## Computed values for films that contain zinc: minimum direct gap and mean nearest-neighbour distance

Here we have 8 films that contain zinc. For each one the table gives the minimum direct gap and mean nearest-neighbour distance. These are calculated values, from LDA runs in SIESTA.

```
crystal          crystal structure                    film  minimum direct gap (eV)  mean nearest-neighbour distance (Å)
SrZnTe2(110)                     –  9 Å, Zn at the surface                     0.20                                 2.90
ZnHgTeSe(11-20)               P3m1                   8.5 Å                     1.47                                 2.53
CaZn2Sb2(11-20)              P-3m1                   4.4 Å                     1.72                                 2.71
ZnTe(110)              zinc blende                   8.7 Å                     2.08                                 2.59
Zn2SeS(11-20)                 P3m1                   7.8 Å                     2.64                                 2.31
MgZnSeS(11-20)                P3m1                   8.1 Å                     2.78                                 2.36
ZnSe(11-20)               wurtzite                   4.0 Å                     3.13                                 2.37
ZnF2(001)                   rutile                   6.3 Å                     4.43                                 1.91
```

In this set, SrZnTe2(110) has the largest mean nearest-neighbour distance: 2.90 Å. ZnF2(001) lies at the other end, with 1.91 Å. A rough rule holds in this set. A larger minimum direct gap tends to come with a smaller mean nearest-neighbour distance. Treat it as a tendency only. The trend does not hold for every pair. Compare ZnSe(11-20) with Zn2SeS(11-20). The minimum direct gap of ZnSe(11-20) is 3.13 eV, that of Zn2SeS(11-20) is 2.64 eV. But the mean nearest-neighbour distance of ZnSe(11-20) is larger, at 2.37 Å against 2.31 Å.